## Values of net spin moment per atom and degree of spin polarisation near the Fermi level for crystals that contain cobalt

Listed below are 15 crystals that contain cobalt with their net spin moment per atom and degree of spin polarisation near the Fermi level. All values were computed with AM05 using VASP. Crystal structures were relaxed beforehand with PBE.

```
crystal              net moment per atom (μB)  degree of spin polarisation (%)
FeCo (CsCl type)                         2.27                            55.64
Fe5CoRh4 (P4/m)                          2.13                            75.12
MnCoO2 (I4_1/amd)                        1.72                            44.22
Fe2Co2NiPd (P4/mmm)                      1.67                            70.08
Mn2CoSnO6 (R3)                           0.90                            99.47
CoNi3O4 (Cmmm)                           0.84                            50.16
CoNiPt2 (Pmmm)                           0.84                            55.45
CoCu (P3m1)                              0.80                            58.91
CaCoSO (Cmcm)                            0.64                            37.49
Mg2CoGeO4 (R3m)                          0.38                            99.99
MnCoTe2S2 (Pm)                           0.28                            19.57
Zn2Co6BN (P4/mmm)                        0.25                            43.99
Co3Mo (P6_3/mmc)                         0.21                             8.46
Al2CoNi (P4/mmm)                         0.12                            11.92
Al3CoCuRu (Amm2)                         0.05                             8.15
```

No crystal in the table exceeds Mg2CoGeO4 in degree of spin polarisation near the Fermi level (99.99 %), and none falls below Al3CoCuRu (8.15 %). The table shows a broad positive relation between net spin moment per atom and degree of spin polarisation near the Fermi level: a larger net spin moment per atom usually accompanies a higher degree of spin polarisation near the Fermi level. Counter to this, MnCoO2 combines a larger net spin moment per atom than Mg2CoGeO4 (1.72 μB against 0.38 μB) with a lower degree of spin polarisation near the Fermi level (44.22 % against 99.99 %).